Table of band gaps for crystals that contain sulfur

This report covers 9 crystals that contain sulfur. Their band gaps were obtained from HSE06+D4 calculations carried out with the unnamed plane-wave code. We did not relax the structures with the same method. They had been relaxed with PBEsol before these calculations. The mean atomic mass is included for reference and is simply worked out from the formula of each crystal.

\begin{tabular}{lrr}
\hline
crystal & band gap (eV) & mean atomic mass (u) \\
\hline
Li2S (Pn-3m) & 3.92 & 15.31 \\
ZnS (R3m) & 3.50 & 48.72 \\
ZnGa2S4 (I-42m) & 3.16 & 47.58 \\
Ag2S (Pn-3m) & 2.79 & 82.60 \\
Cu2S (Pn-3m) & 2.57 & 53.05 \\
LiCuS (P4\_2/mmc) & 1.82 & 34.18 \\
Cu3PSe2S2 (C2) & 1.34 & 55.46 \\
In2CS (P3m1) & 0.47 & 68.43 \\
In2S (Pn-3m) & 0.00 & 87.23 \\
\hline
\end{tabular}

- The mean atomic mass and the band gap broadly run against each other here. Where the mean atomic mass is higher, the band gap is mostly smaller.
- Compare ZnS with LiCuS. Although ZnS has a higher mean atomic mass (48.72 u versus 34.18 u), its band gap is larger (3.50 eV versus 1.82 eV).
- We see the same kind of deviation for Ag2S relative to Cu3PSe2S2. Its mean atomic mass is higher (82.60 u, compared with 55.46 u for Cu3PSe2S2), and still its band gap is larger, at 2.79 eV as opposed to 1.34 eV.
- Among these crystals, In2S has the smallest band gap, 0.00 eV, while Li2S has the largest band gap, 3.92 eV.